The table below lists the band gaps of 9 crystals of space group P3m1 that contain oxygen, calculated with WC in FLEUR MaX-R8.1. Before these calculations, all structures had been relaxed using PBE. The chemical formula fixes the mean atomic mass, so this quantity requires no calculation.

```
crystal   mean atomic mass (u)  band gap (eV)
LaAgTeO                     98            0.0
LaAgSeO                     85            0.0
LiGaO2                      27            0.7
MgZn2O3                     34            1.1
MgZnO2                      30            1.6
LiAlO2                      16            2.0
ZrHfSnO6                    54            2.4
La2LuYO6                    64            3.3
LaLuY2O6                    59            3.8
```

A trend linking the band gap to the mean atomic mass cannot be discerned among these values.